## Films with (001) faces: minimum direct gap, surface energy, ionisation energy and mean nearest-neighbour distance

We calculate the minimum direct gap, surface energy, ionisation energy and mean nearest-neighbour distance of 7 films with (001) faces with PBEsol, using Quantum ESPRESSO 7.5, and collect the values in the table below.

| crystal | crystal structure | film | minimum direct gap (eV) | surface energy (J/m²) | ionisation energy (eV) | mean nearest-neighbour distance (Å) |
|---|---|---|---|---|---|---|
| SiGeN2O(001) | P2_1 | 19.3 Å | 3.05 | 1.6 | 6.5 | 1.700 |
| PbF2(001) | P4_12_12 | 10.0 Å | 3.99 | 0.3 | 6.3 | 2.301 |
| NaBr(001) | rock salt | 14.8 Å | 4.17 | 0.1 | 6.4 | 2.940 |
| SrMgO2(001) | Pnma | 10.8 Å | 2.93 | 1.2 | 5.6 | 2.089 |
| MgO(001) | rock salt | 6.3 Å | 3.53 | 1.0 | 5.3 | 2.098 |
| CdS2(001) | Pa-3 | 12.6 Å | 1.42 | 0.3 | 5.0 | 2.266 |
| GeSnO4(001) | P2_1/c | 9.8 Å | 0.91 | 1.4 | 7.6 | 1.886 |

In most cases, a crystal with a larger mean nearest-neighbour distance has a lower surface energy. SiGeN2O(001) has the highest surface energy in the table, 1.6 J/m², and NaBr(001) has the lowest, 0.1 J/m².